The table lists the distance to the site's neighbours and substitution energy of 6 point defects in crystals that contain silicon, as calculated with optB88-vdW in CP2K 2026.2.

```
crystal  crystal structure                      defect  mean distance to neighbours (Å)  substitution energy (eV)
Si5Ge                 C2/m  Sb-doped, cell of 24 atoms                             2.60                      1.19
SiGe2Sn                R3m   B-doped, cell of 28 atoms                             2.21                      1.05
Si2GeSn               P3m1  Bi-doped, cell of 32 atoms                             2.78                      0.94
Si9GeC2                 Cm  Al-doped, cell of 24 atoms                             1.98                      0.07
CoSi2             fluorite  Nb-doped, cell of 24 atoms                             2.38                      0.02
Si3Pb                P-4m2  In-doped, cell of 32 atoms                             2.59                     −0.19
```

Between distance to the site's neighbours and substitution energy, no clear connection can be made out for these crystals. Defect energies are for neutral defects, with atoms exchanged with the pure elements.